# Calculated mean nearest-neighbour distance and formation energy for crystals that contain zirconium

This page collects calculated values of mean nearest-neighbour distance and formation energy for 18 crystals that contain zirconium. All calculations were carried out in the unnamed plane-wave code with r2SCAN.

| crystal | structure | mean nearest-neighbour distance (Å) | formation energy (eV/atom) |
|---|---|---|---|
| Zr2HfN4 | I-42d | 2.055 | -1.6136 |
| ZrHfTi2MoN5 | Cm | 2.123 | -1.5924 |
| ZrNbV2N4 | P4/mmm | 2.155 | -1.3507 |
| NaLaZr2O6 | Cmmm | 2.182 | -3.4210 |
| ZrHfTiN3 | Imm2 | 2.205 | -1.8936 |
| Ba3ZrNb2O9 | P-3m1 | 2.223 | -3.2665 |
| KLaZr2O6 | P4/mmm | 2.225 | -3.4830 |
| Zr2Nb3N5 | R-3m | 2.232 | -1.4494 |
| ZrHfN2 | P6_3/mmc | 2.252 | -1.9734 |
| BaSrZrPbO6 | Pmmm | 2.261 | -2.7239 |
| ZrSi4Ge4C | Imm2 | 2.266 | 0.1086 |
| ZrHf6C4N3 | R3m | 2.276 | -1.4979 |
| ZrHfTiAlN | Amm2 | 2.305 | -1.0641 |
| ZrTiMo2Si8 | Pm | 2.495 | -0.3392 |
| Zr3Hf4IrSi8 | Pm | 2.560 | -0.7799 |
| Zr3HfSi8 | P-1 | 2.563 | -0.6378 |
| ZrHfSe4 | R-3m | 2.671 | -1.1819 |
| ZrWSi2Ge2 | Amm2 | 2.733 | -0.1493 |

The mean nearest-neighbour distances range from 2.055 Å for Zr2HfN4 to 2.733 Å for ZrWSi2Ge2. A higher formation energy usually goes with a larger mean nearest-neighbour distance in this table. A case that does not fit is the comparison of ZrNbV2N4 (formation energy -1.3507 eV/atom, mean nearest-neighbour distance 2.155 Å) with BaSrZrPbO6 (formation energy -2.7239 eV/atom, mean nearest-neighbour distance 2.261 Å), where the higher formation energy is accompanied by a smaller mean nearest-neighbour distance. A further exception is Zr2HfN4 compared with KLaZr2O6: the formation energy of Zr2HfN4 is higher (-1.6136 eV/atom against -3.4830 eV/atom), yet its mean nearest-neighbour distance is smaller (2.055 Å against 2.225 Å).